For 12 films with (11-20) faces that contain aluminium we calculated the band gap, surface energy, work function and mean nearest-neighbour distance with PBE, using VASP 6.6.1, and the results are collected in the following table.

| crystal | crystal structure | film | band gap (eV) | surface energy (J/m²) | work function (eV) | mean nearest-neighbour distance (Å) |
|---|---|---|---|---|---|---|
| AlCu(11-20) | R-3m | 5.6 Å | 0.00 | 1.1 | 4.005 | 2.499 |
| AlCoCu(11-20) | P3m1 | 5.3 Å | 0.00 | 1.5 | 4.182 | 2.405 |
| AlInSbAs(11-20) | R3m | 7.9 Å | 0.00 | 0.2 | 3.855 | 2.673 |
| Al(11-20) | hcp | 15.8 Å | 0.00 | 1.0 | 4.125 | 2.797 |
| VAlC2(11-20) | P3m1 | 5.1 Å | 0.00 | 1.8 | 4.078 | 1.877 |
| AlCoAg(11-20) | P3m1 | 5.6 Å | 0.00 | 1.1 | 4.162 | 2.451 |
| Al3Ni(11-20) | R-3m | 8.6 Å | 0.00 | 1.2 | 4.173 | 2.492 |
| Al3NiCu(11-20) | P3m1 | 6.2 Å | 0.00 | 1.4 | 4.560 | 2.436 |
| AlWCN(11-20) | P3m1 | 9.4 Å | 0.00 | 1.7 | 4.131 | 1.932 |
| SrAlCdSi2(11-20) | P3m1 | 6.5 Å | 0.00 | 0.7 | 3.651 | 2.614 |
| Al2CuAg(11-20) | R3m | 8.6 Å | 0.00 | 1.0 | 4.071 | 2.583 |
| MgAl(11-20) | R-3m | 9.1 Å | 0.00 | 0.7 | 3.510 | 2.887 |

On the whole, the mean nearest-neighbour distance goes down as the surface energy goes up: where the surface energy is higher, the mean nearest-neighbour distance tends to be smaller. The tendency does not hold everywhere. Compare Al(11-20) and SrAlCdSi2(11-20): the surface energy is 1.0 J/m² for Al(11-20) and 0.7 J/m² for SrAlCdSi2(11-20), while the mean nearest-neighbour distance is 2.797 Å for Al(11-20) and 2.614 Å for SrAlCdSi2(11-20), so the mean nearest-neighbour distance of Al(11-20) is larger.